Table of elastic constant C12 and transverse speed of sound for crystals with the rock-salt structure that contain sulfur

The table below gives calculated elastic constant C12 and transverse speed of sound for 7 crystals with the rock-salt structure that contain sulfur, obtained with LDA as implemented in Quantum ESPRESSO 7.5.

```
crystal  C12 (GPa)  transverse speed of sound (km/s)
LaS             26                               2.8
MgS             43                               4.6
CaS             24                               4.0
SrS             19                               3.1
BaS             18                               2.5
ScS             34                               4.0
SnS             15                               2.6
```

The values of elastic constant C12 span from 15 GPa (SnS) up to 43 GPa (MgS). As a rule, though not without exception, a higher transverse speed of sound is accompanied by a higher elastic constant C12 in this set. CaS and LaS go against this tendency. The transverse speed of sound of CaS is higher (4.0 km/s compared with 2.8 km/s), but its elastic constant C12, at 24 GPa, is lower than the 26 GPa of LaS. The series MgS 43 GPa, CaS 24 GPa, SrS 19 GPa, BaS 18 GPa replaces one element by the next member of its group each time, and the elastic constant C12 decreases throughout.